# Fermi velocity, density of states near the Fermi level and volume per atom of crystals of two elements

Calculations with r2SCAN+D4, carried out in VASP, yielded the Fermi velocity, density of states near the Fermi level and volume per atom of the 10 crystals of two elements shown in the table.

| crystal | structure | mean Fermi velocity (×10⁵ m/s) | DOS within 0.2 eV of the Fermi level (states/eV per atom) | volume per atom (Å³) |
|---|---|---|---|---|
| Ca3Ga | Fm-3m | 3.895 | 0.678 | 29.984 |
| CaTl | CsCl type | 10.029 | 0.448 | 28.518 |
| LaHg2 | P6/mmm | 5.328 | 0.712 | 26.298 |
| LaCu2 | P6/mmm | 5.706 | 0.583 | 20.337 |
| InAg | P4/mmm | 12.220 | 0.324 | 20.139 |
| LaC2 | I4/mmm | 7.583 | 0.325 | 16.942 |
| Al3Cu | C2/m | 11.424 | 0.322 | 14.479 |
| Al3Cu | Cu3Au type | 12.479 | 0.342 | 14.478 |
| SiC | Pmma | 8.592 | 0.187 | 10.542 |
| SiC | WC type | 11.364 | 0.262 | 8.893 |

A general tendency is observed for the volume per atom and the density of states near the Fermi level to rise together. One departure is seen for InAg, whose volume per atom of 20.139 Å³ is larger than the 14.478 Å³ of Al3Cu (Cu3Au type), while its density of states near the Fermi level of 0.324 states/eV per atom is lower than the 0.342 states/eV per atom of Al3Cu (Cu3Au type).